The table below lists the minimum direct gap, electron affinity and ionisation energy of 16 films with (010) faces that contain arsenic, calculated with HSE06@PBE in GPAW 26.7.0. The atomic positions and cell shapes had already been relaxed with PBEsol, not with the method used for these calculations.

```
crystal            crystal structure    film  minimum direct gap (eV)  electron affinity (eV)  ionisation energy (eV)
Al3AsP2(010)                    Imm2   5.9 Å                    1.308                   4.972                    5.79
Al5InAs3P3(010)                   Cm   6.0 Å                    1.058                   4.857                    5.87
GaIn3As2P2(010)                   Cm   6.2 Å                    1.387                   4.438                    5.44
AlIn2As3(010)                   Imm2   6.3 Å                    1.578                   4.337                    5.33
Al6SbAsP4(010)                    Cm  17.9 Å                    1.740                   4.248                    5.46
Ga4SbAsP2(010)                    Cm  10.0 Å                    1.600                   4.014                    5.32
Al3SbAsP(010)                     Cm   8.2 Å                    1.958                   3.990                    5.71
Al3Ga2As3P2(010)                  Cm   7.9 Å                    2.174                   3.921                    5.80
AlGa4InAs6(010)                   Cm  18.2 Å                    1.600                   3.918                    5.32
Al3InAs4(010)                     Cm   8.2 Å                    2.160                   3.859                    5.65
Al2AsP(010)                   Pmc2_1  20.4 Å                    2.342                   3.697                    5.79
GaAlAs2(010)                      Cm  10.0 Å                    2.283                   3.690                    5.66
Ga3SbAs2(010)                   Imm2  18.6 Å                    1.138                   3.678                    4.82
Al2Ga2SbAsP2(010)                 Cm   4.0 Å                    2.529                   3.456                    5.86
Al2GaIn2As5(010)                  Cm   4.1 Å                    2.457                   3.384                    5.71
AlAuAsBr(010)                     Cc  22.8 Å                    2.272                   3.286                    5.56
```

The largest minimum direct gap in the table, 2.529 eV, is found for Al2Ga2SbAsP2(010). At the other end, Al5InAs3P3(010) has the smallest minimum direct gap, 1.058 eV. Where the electron affinity is larger, the minimum direct gap is usually smaller. Compare Al6SbAsP4(010) and Ga3SbAs2(010). The electron affinity of Al6SbAsP4(010) (4.248 eV) is larger than that of Ga3SbAs2(010) (3.678 eV), but the minimum direct gap of Al6SbAsP4(010) (1.740 eV) is larger than that of Ga3SbAs2(010) (1.138 eV).